Listed below are 15 crystals of space group I4_1/a together with their effective hole mass, density and lattice parameter a, as calculated with r2SCAN using VASP. Unlike the other columns, the mean atomic mass is obtained from the formula rather than from the calculations.

\begin{tabular}{lrrrr}
\hline
crystal & hole mass (mₑ) & density (g/cm³) & a (Å) & mean atomic mass (u) \\
\hline
Au2PbO4 & 2.059 & 11.0 & 6.267 & 95 \\
ZnAu2O4 & 0.831 & 10.3 & 5.672 & 75 \\
ScTaO4 & 1.758 & 7.3 & 5.007 & 48 \\
MoPbO4 & 1.346 & 6.8 & 5.461 & 61 \\
SrWO4 & 2.509 & 6.3 & 5.445 & 56 \\
Mn2CdO4 & 1.771 & 5.7 & 6.280 & 41 \\
AgTcO4 & 2.117 & 5.5 & 5.286 & 45 \\
ScNbO4 & 1.848 & 5.1 & 5.006 & 34 \\
BaMoSe4 & 1.006 & 4.7 & 6.742 & 92 \\
CaNi2O4 & 2.084 & 4.7 & 6.017 & 32 \\
SrMoSe4 & 1.046 & 4.6 & 6.614 & 83 \\
CaMoO4 & 2.155 & 4.3 & 5.236 & 33 \\
CaSeO4 & 6.104 & 4.1 & 5.069 & 31 \\
BaMoS4 & 1.282 & 3.5 & 6.486 & 60 \\
KTcS4 & 1.391 & 2.5 & 6.400 & 44 \\
\hline
\end{tabular}

A crystal with a higher mean atomic mass usually has a smaller effective hole mass, with some exceptions. The comparison of Au2PbO4 with BaMoS4 departs from the trend: the mean atomic mass is 95 u for Au2PbO4 and 60 u for BaMoS4, but the effective hole mass is 2.059 mₑ and 1.282 mₑ, so Au2PbO4 has the larger value. The mean effective hole mass is 3.448 mₑ among the 3 crystals that contain calcium and 1.580 mₑ among the others.